The table below lists Poisson's ratio, bulk modulus and Young's modulus for 14 crystals that contain iron, all calculated with SevenNet-l3i5 in SevenNet.

\begin{tabular}{lrrr}
\hline
crystal & Poisson's ratio & bulk modulus (GPa) & Young's modulus (GPa) \\
\hline
La2FeSiO6 (P-1) & 0.3889 & 152 & 101.43 \\
VAlFe2 (Heusler) & 0.3835 & 215 & 150.52 \\
Ta9FeCoS6 (P-6) & 0.3754 & 99 & 74.38 \\
FeCoAuPd (Pmmm) & 0.3659 & 187 & 150.61 \\
AlInFe6C2 (Fm-3m) & 0.3649 & 237 & 191.88 \\
Fe2CoNi (Pmmm) & 0.3587 & 220 & 186.84 \\
TiFeNi3Pd3 (P-4m2) & 0.3492 & 180 & 163.04 \\
FeRuSiP (Pm) & 0.3292 & 221 & 226.99 \\
MnFe2Pd5Pt4 (Pmmm) & 0.3156 & 184 & 203.38 \\
Mn2FeNi (P2/m) & 0.3134 & 221 & 247.07 \\
Fe5B2 (C2/c) & 0.3092 & 189 & 216.04 \\
Fe2Re (P6\_3/mmc) & 0.2931 & 263 & 326.86 \\
BaFe2AsP (I4mm) & 0.2890 & 74 & 94.21 \\
FeCo12Ir (R-3) & 0.2588 & 140 & 201.96 \\
\hline
\end{tabular}

In most cases a higher bulk modulus goes along with a higher Young's modulus. The trend breaks for VAlFe2 and FeCo12Ir. With 215 GPa against 140 GPa, the bulk modulus of VAlFe2 is higher, while its Young's modulus of 150.52 GPa is lower than the 201.96 GPa of FeCo12Ir. Another exception is AlInFe6C2 compared with Fe5B2. AlInFe6C2 has the higher bulk modulus (237 GPa against 189 GPa), yet its Young's modulus of 191.88 GPa is lower than the 216.04 GPa of Fe5B2. The highest bulk modulus in the table belongs to Fe2Re, at 263 GPa, and the lowest to BaFe2AsP, at 74 GPa.